# Volume per atom, Debye temperature and elastic constant C44 for crystals of the CsCl type

Below are 9 crystals of the CsCl type with their volume per atom, Debye temperature and elastic constant C44. All values come from r2SCAN+rVV10 calculations run in VASP 6.6.1.

| crystal | volume per atom (Å³) | elastic Debye temperature (K) | C44 (GPa) |
|---|---|---|---|
| CsAu | 37.22 | 110.78 | 12 |
| RbAu | 32.98 | 123.37 | 14 |
| MgAg | 17.75 | 298.21 | 57 |
| MgAu | 17.26 | 234.46 | 60 |
| HfRu | 16.66 | 368.30 | 90 |
| TiRu | 14.39 | 515.78 | 97 |
| AlRu | 13.23 | 543.57 | 141 |
| FeCo | 11.31 | 545.56 | 148 |
| AlCo | 11.16 | 681.67 | 166 |

CsAu has the largest volume per atom, at 37.22 Å³. AlCo has the smallest, at 11.16 Å³. The order by elastic constant C44 is the exact reverse of the order by volume per atom, without exception. The 3 crystals that contain gold have a mean volume per atom of 29.15 Å³, the others one of 14.08 Å³.